The elastic constant C13, volume per atom and Young's modulus given here for 9 crystals that contain rubidium were calculated, with SevenNet-l3i5 as the method and SevenNet 0.13.0 as the code.

| crystal | C13 (GPa) | volume per atom (Å³) | Young's modulus (GPa) |
|---|---|---|---|
| Rb3Ta2NbO9 (P-3m1) | 117.1 | 13.59 | 279.73 |
| Rb2Zr2O5 (P4/mmm) | 42.2 | 17.35 | 95.78 |
| Rb2Pb3Bi (R-3m) | 19.7 | 38.19 | 18.57 |
| Cs2RbF3 (I4/mmm) | 11.4 | 27.21 | 27.86 |
| RbO3 (I4/mcm) | 9.3 | 19.99 | 17.85 |
| Rb3K3Au2O2 (P-4m2) | 8.9 | 32.76 | 24.85 |
| Cs2RbBr3 (I4/mmm) | 3.8 | 48.46 | 8.51 |
| Cs2RbI3 (I4/mmm) | 2.6 | 57.94 | 6.81 |
| Cs2RbCl3 (I4/mmm) | 1.4 | 42.51 | 9.58 |

Cs2RbI3 has the largest volume per atom in the table, 57.94 Å³, and Rb3Ta2NbO9 the smallest, 13.59 Å³. In most cases, the crystal with the higher Young's modulus has the smaller volume per atom. An example that does not fit is Rb3K3Au2O2, whose Young's modulus (24.85 GPa) is higher than that of RbO3 (17.85 GPa), although its volume per atom (32.76 Å³) is larger than that of RbO3 (19.99 Å³). The series Cs2RbF3 27.21 Å³, Cs2RbCl3 42.51 Å³, Cs2RbBr3 48.46 Å³, Cs2RbI3 57.94 Å³ replaces one element by the next heavier member of its group, and the volume per atom grows each time. Splitting the table helps here: 4 crystals contain oxygen, with a mean volume per atom of 20.92 Å³, while the other crystals average 42.86 Å³.